# Calculated minimum optical phonon frequency and band gap for crystals that contain scandium

I ran PBE calculations in VASP 6.6.1 for 8 crystals that contain scandium, and the table collects the resulting minimum optical phonon frequency and band gap.

```
crystal      structure  min. optical phonon at Γ (cm⁻¹)  band gap (eV)
ScAl3       Cu3Au type                           230.01          0.000
ScAl3O6          P-3m1                           137.44          4.074
Sc3InN4         P4/mmm                           117.91          0.343
Sc2AgSn          F-43m                            72.23          0.000
Sc2AlCu3O6        C2/m                            59.00          2.178
ScTaPb2Se6       Fm-3m                          -116.29          0.000
Li2ScAlO4        P-3m1                          -177.71          3.466
YSc2AlN4          P4mm                          -224.13          0.426
```

The mean band gap is 3.239 eV for the 3 crystals that contain oxygen and 0.154 eV for all the others. In this table there is no clear relation between the band gap and the minimum optical phonon frequency.

If you see a negative number among the phonon frequencies, read it as an imaginary frequency. That tells you the structure is not stable as it stands.